Calculated densities of states near the Fermi level of crystals that contain titanium

The table lists the densities of states near the Fermi level of 15 crystals that contain titanium, calculated with PBE in FLEUR. Structural relaxation had been carried out beforehand with PBEsol. The mean atomic mass column is obtained from the formula, not from the calculations.

| crystal | structure | mean atomic mass (u) | DOS within 0.2 eV of the Fermi level (states/eV per atom) |
|---|---|---|---|
| Ti2Al3 | R-3m | 35 | 1.02 |
| TiNbCo2 | P4/mmm | 65 | 1.03 |
| TiCo4W | F-43m | 78 | 1.59 |
| TiAl2Ni | Pmc2_1 | 40 | 0.77 |
| TiWSi | P3m1 | 87 | 0.58 |
| Ti2SiGe3 | C2 | 57 | 0.36 |
| Sr2TiRuO6 | I4/m | 42 | 0.56 |
| LaTiGe | P4/nmm | 86 | 1.22 |
| TiAl3CuPt | Amm2 | 65 | 0.47 |
| TiH | P4_2/mmc | 24 | 0.56 |
| TiCr3Al2C2 | P3m1 | 35 | 0.59 |
| HfTi2C2N | P-3m1 | 52 | 0.24 |
| CaZrTi2O6 | Fm-3m | 32 | 0.54 |
| TiNiSi2 | P4/mmm | 41 | 0.47 |
| HfTi2CN2 | P3m1 | 52 | 0.36 |

Across this table, the density of states near the Fermi level gives no clear guide to the mean atomic mass. The density of states near the Fermi level ranges from 0.24 states/eV per atom for HfTi2C2N to 1.59 states/eV per atom for TiCo4W.

Splitting the table, the 3 crystals that contain carbon average 0.40 states/eV per atom in density of states near the Fermi level, while the others average 0.76 states/eV per atom. The density of states near the Fermi level hardly differs between Ti2Al3 and TiNbCo2 (1.02 states/eV per atom, 1.03 states/eV per atom), while the mean atomic mass does: 35 u against 65 u.